### Minimum direct gap, effective hole mass and density, crystals of three elements

Minimum direct gap, effective hole mass and density of 9 crystals of three elements, from PBE+D3(BJ) calculations in CP2K 2026.2.

```
crystal  structure  minimum direct gap (eV)  hole mass (mₑ)  density (g/cm³)
BaAg2S2      P-3m1                     0.85            0.34            5.830
MgGeAs2      I-42d                     0.63            0.12            4.130
KLi7O4       P-43m                     4.26            3.19            2.134
Si4SnC5       P3m1                     2.66            0.61            4.245
BiSBr         Pnma                     1.90            0.81            6.563
RbIF2         R-3m                     2.55            2.20            4.098
AlGa2P3     P6_3mc                     1.63            0.29            3.529
LiAsO2        R-3m                     1.57            0.98            4.469
Al2SbP         R3m                     0.41            0.23            3.519
```

- Minimum direct gap shows no clear dependence on density among these crystals.
- The density of MgGeAs2 (4.130 g/cm³) is close to that of RbIF2 (4.098 g/cm³), while their minimum direct gap differs clearly, 0.63 eV against 2.55 eV.
- Density is highest for BiSBr (6.563 g/cm³) and lowest for KLi7O4 (2.134 g/cm³).